Values of defect formation energy and density of states near the Fermi level are given for 10 copper vacancies. They were obtained from PBE calculations run in GPAW 26.7.0.

| crystal | crystal structure | defect | defect formation energy (eV) | DOS within 0.4 eV of the Fermi level (states/eV per atom) |
|---|---|---|---|---|
| TiCu | WC type | Cu vacancy, cell of 35 atoms | 1.077 | 1.03 |
| CuPt | P4/mmm | Cu vacancy (next to 12 Cu), cell of 23 atoms | 0.938 | 0.80 |
| AlCuRu | Fmmm | Cu vacancy, cell of 23 atoms | 0.545 | 0.66 |
| MgZrCu2C2 | P4/mmm | Cu vacancy, cell of 23 atoms | 1.730 | 0.48 |
| MnAl4Cu | I422 | Cu vacancy, cell of 23 atoms | 0.840 | 0.44 |
| CuAuSn2 | R3 | Cu vacancy (site 2 of 3), cell of 23 atoms | 0.357 | 0.38 |
| CuS | P6_3/mmc | Cu vacancy (4-fold site), cell of 35 atoms | 0.688 | 0.38 |
| Al2Cu | CdI2 type | Cu vacancy, cell of 26 atoms | 0.800 | 0.29 |
| Al5Cu4Ag | C2/m | Cu vacancy (12-fold site), cell of 29 atoms | 0.634 | 0.22 |
| ZrCuSiAs | P4/nmm | Cu vacancy, cell of 31 atoms | 0.008 | 0.20 |

The table shows a broad positive relation between defect formation energy and density of states near the Fermi level: a higher defect formation energy usually accompanies a higher density of states near the Fermi level. A deviation: the Cu vacancy in Al2Cu has defect formation energy 0.800 eV and density of states near the Fermi level 0.29 states/eV per atom, while the Cu vacancy in AlCuRu has defect formation energy 0.545 eV and density of states near the Fermi level 0.66 states/eV per atom. Although the defect formation energy of the Cu vacancy in Al2Cu is higher, its density of states near the Fermi level is lower. The Cu vacancy in MgZrCu2C2 and the Cu vacancy in CuPt also depart from the tendency. The Cu vacancy in MgZrCu2C2 has the higher defect formation energy (1.730 eV against 0.938 eV), but its density of states near the Fermi level, 0.48 states/eV per atom, is lower than that of the Cu vacancy in CuPt, 0.80 states/eV per atom. Extremes of density of states near the Fermi level: maximum 1.03 states/eV per atom (the Cu vacancy in TiCu), minimum 0.20 states/eV per atom (the Cu vacancy in ZrCuSiAs). All defects are taken as neutral, and their energies are for atoms exchanged with the pure elements.